Below are calculated values of bulk modulus and Poisson's ratio for 8 crystals of two elements. The calculations used vdW-DF in SIESTA 5.4.2.

| crystal | structure | bulk modulus (GPa) | Poisson's ratio |
|---|---|---|---|
| LiMg | P4/mmm | 23.30 | 0.212 |
| OsS2 | Pa-3 | 165.22 | 0.199 |
| LiAg | CsCl type | 46.48 | 0.318 |
| Mg2Si | antifluorite | 52.64 | 0.165 |
| LiMg | CsCl type | 25.28 | 0.210 |
| TaCo3 | Cu3Au type | 235.57 | 0.281 |
| ZnCu | CsCl type | 84.48 | 0.335 |
| Co3Mo | Cu3Au type | 241.91 | 0.274 |

Of all entries, ZnCu shows the highest Poisson's ratio (0.335). The lowest Poisson's ratio belongs to Mg2Si (0.165). No clear link between bulk modulus and Poisson's ratio appears here.